**Density and bulk modulus for a set of crystals that contain nitrogen**

We consider here 13 crystals that contain nitrogen, whose density and bulk modulus were computed with PET-MAD-S 1.6 in UPET and are listed in the table that follows.

\begin{tabular}{lrrr}
\hline
crystal & structure & density (g/cm³) & bulk modulus (GPa) \\
\hline
Hf4RuN5 & I4/mmm & 12.94 & 229 \\
TaNbCN & Imm2 & 11.11 & 259 \\
Ta2PN2Cl & Pc & 8.85 & 151 \\
Ta2NbV3N6 & P31m & 8.14 & 237 \\
VMoN2 & Pnnm & 7.73 & 294 \\
Ti2NbN3 & P-3m1 & 6.43 & 262 \\
Sc4GaInN6 & C2/m & 5.51 & 203 \\
YSc6InN8 & C2/m & 5.10 & 182 \\
Sc6InN7 & R-3m & 5.01 & 198 \\
Sc2AlGaN4 & Cm & 4.97 & 210 \\
LiZnN & P-43m & 4.77 & 108 \\
Ge3Sn3P5N3 & P-6 & 4.50 & 47 \\
AlB2PN2 & Imm2 & 2.32 & 123 \\
\hline
\end{tabular}

Taken as a whole, the table shows the density increasing with the bulk modulus, albeit not in every case. Compare VMoN2 with Hf4RuN5. With 294 GPa against 229 GPa, VMoN2 has a higher bulk modulus, yet its density of 7.73 g/cm³ is lower than the 12.94 g/cm³ of Hf4RuN5. Another case of this kind concerns Sc2AlGaN4 and Ta2PN2Cl. Although the bulk modulus of Sc2AlGaN4 is higher (210 GPa, as opposed to 151 GPa for Ta2PN2Cl), its density is lower, namely 4.97 g/cm³ against 8.85 g/cm³. Of the crystals in the table, Hf4RuN5 has the highest density, at 12.94 g/cm³, and AlB2PN2 the lowest, at 2.32 g/cm³. With bulk moduli of 259 GPa and 262 GPa, TaNbCN and Ti2NbN3 are hardly distinguishable in this respect, yet the density is 11.11 g/cm³ for the one and 6.43 g/cm³ for the other. For the other crystals the mean density is 5.93 g/cm³, while for the 3 that contain tantalum it is 9.37 g/cm³.